Computed Young's modulus and mean nearest-neighbour distance for a set of crystals of space group P4/mmm

The following table contains the calculated Young's modulus and mean nearest-neighbour distance for 13 crystals of space group P4/mmm. All values were obtained with PET-OMAD-S in UPET 0.3.1.

```
crystal     Young's modulus (GPa)  mean nearest-neighbour distance (Å)
ZrHfN2                        367                                2.261
WMo                           282                                2.719
CaPb                           46                                3.387
Li6MgZn                        22                                2.810
Y6GaPbC2                      155                                2.608
NaSc2HgTe4                     59                                2.977
ZnNiCu2                       172                                2.500
Na2HF                          62                                2.345
YAl2InAs4                      88                                2.728
Al7In                          64                                2.849
SrLa                           20                                3.737
SrCaTe2                        58                                3.231
SrCa2La                        33                                3.759
```

When the crystals were compared pairwise, the one with the higher Young's modulus usually had the smaller mean nearest-neighbour distance. An exception was WMo, whose Young's modulus of 282 GPa exceeded the 62 GPa of Na2HF, while its mean nearest-neighbour distance of 2.719 Å was larger than the 2.345 Å of Na2HF. With 3.759 Å, SrCa2La showed the largest mean nearest-neighbour distance of all entries. At the other end, the mean nearest-neighbour distance of ZrHfN2 was 2.261 Å.